**Crystals of space group P-4m2: elastic constants C12**

In this experiment 14 crystals of space group P-4m2 were calculated with r2SCAN in VASP 6.6.1, and their elastic constants C12 are set out below. The column of mean atomic mass derives from the formula alone, not from the calculations.

```
crystal      C12 (GPa)  mean atomic mass (u)
Al2PN            67.11                 24.74
Si7Sn            29.44                 39.41
AlBAs2           26.64                 46.91
Al3CuAs2Te2      27.99                 68.69
CsYCdN2          51.21                 72.45
Gd2O3            95.29                 72.50
AlGaIn2As4       26.76                 78.25
In3CuP2Te2       25.99                 90.64
In2SbP           23.82                 95.59
In4Sb3As         28.00                112.44
In3AgSb2Te2      24.02                118.88
In2BiAs          23.42                128.39
TlCuTe2          27.48                130.78
GeSnPb2          19.99                151.44
```

On the whole, the elastic constant C12 is lower where the mean atomic mass is higher. In4Sb3As and AlBAs2 do not fit the pattern. With 112.44 u, In4Sb3As has a higher mean atomic mass than AlBAs2 with 46.91 u, yet the elastic constant C12 of In4Sb3As (28.00 GPa) is higher than that of AlBAs2 (26.64 GPa).